**Crystals that contain germanium compared by elastic constant C12, maximum zone-centre phonon frequency without LO shift, volume per atom and minimum optical phonon frequency**

For 16 crystals that contain germanium, we calculated the elastic constant C12, maximum zone-centre phonon frequency without LO shift, volume per atom and minimum optical phonon frequency with MACE-MPA-0, using MACE 0.3.16, and collect the results here.

```
crystal            C12 (GPa)  max. phonon at Γ, no LO shift (cm⁻¹)  volume per atom (Å³)  min. optical phonon at Γ (cm⁻¹)
Ti2Pt2SiGe (R3m)      131.57                                291.80                 17.54                               81
Al7Si7Ge2 (P3m1)       45.63                                414.52                 22.94                               23
GePb2C (P-4m2)         34.15                                362.30                 24.97                               57
Pd4SiGe (P-6)         133.45                                384.40                 14.99                               39
ZnGa2GeO6 (P-6m2)     218.08                                712.75                 11.36                               66
MgGeN2 (P3m1)          83.29                                786.39                 12.50                              151
NbGe2Sb (R3m)          40.82                                201.10                 21.10                               71
Si9Ge (I-4)            51.72                                414.48                 20.70                              147
Ni3Si4Ge (R3)         369.95                                316.01                 12.89                               10
WSiGe (P3_212)        140.52                                327.09                 14.19                              105
GePb5C4 (R3m)          48.87                                432.17                 21.01                               23
Pd4GeSn (P-6m2)       175.35                                210.43                 16.42                              -48
HfRu2Ge (P4/mmm)      149.05                                229.22                 15.30                              127
Pt4SiGe3 (R3)         137.60                                213.30                 16.05                               37
TiTaGe (P-62m)        140.19                                313.49                 16.10                               93
Ge11C (P3m1)           44.95                                462.16                 21.59                               37
```

Crystals with a higher elastic constant C12 tend to have a smaller volume per atom. Pd4GeSn runs against this trend: its elastic constant C12 is higher than that of MgGeN2 (175.35 GPa against 83.29 GPa), yet its volume per atom, at 16.42 Å³, is larger than the 12.50 Å³ of MgGeN2. For the 3 crystals that contain carbon, the mean elastic constant C12 is 42.66 GPa, compared with 139.79 GPa for all other entries. In this set, the elastic constant C12 is highest for Ni3Si4Ge (369.95 GPa) and lowest for GePb2C (34.15 GPa). For the phonon table, negative values indicate imaginary frequencies, which tell us the structure is not stable in this arrangement.